# Computed volume per atom, density and formation energy across crystals that contain arsenic

The table lists the volume per atom, density and formation energy of 9 crystals that contain arsenic, calculated with r2SCAN in the unnamed plane-wave code.

<table>
<tr><th>crystal</th><th>volume per atom (Å³)</th><th>density (g/cm³)</th><th>formation energy (eV/atom)</th></tr>
<tr><td>AlGa4Sb3AsP (Cm)</td><td>25.744</td><td>5.01</td><td>-0.32</td></tr>
<tr><td>Ga7Sb6As (R3m)</td><td>27.971</td><td>5.49</td><td>-0.25</td></tr>
<tr><td>Ga2AsP (Pm)</td><td>21.461</td><td>4.75</td><td>-0.49</td></tr>
<tr><td>VCrAs2 (Pmc2_1)</td><td>14.519</td><td>7.23</td><td>-0.30</td></tr>
<tr><td>Nb4As3P (P1)</td><td>17.177</td><td>7.58</td><td>-0.87</td></tr>
<tr><td>AlSbAsN (R3m)</td><td>20.548</td><td>4.80</td><td>0.38</td></tr>
<tr><td>Cd2Sn2AsP3 (Pc)</td><td>26.320</td><td>4.97</td><td>-0.15</td></tr>
<tr><td>Al3InSbAs2P (Amm2)</td><td>20.149</td><td>5.13</td><td>-0.15</td></tr>
<tr><td>Ga4In2As3P3 (Cm)</td><td>23.180</td><td>4.93</td><td>-0.43</td></tr>
</table>

- Across the table, knowing the formation energy of a crystal says little about its volume per atom.
- The mean formation energy is -0.03 eV/atom among the 3 crystals that contain aluminium and -0.41 eV/atom among the others.
- The formation energy ranges from -0.87 eV/atom for Nb4As3P to 0.38 eV/atom for AlSbAsN.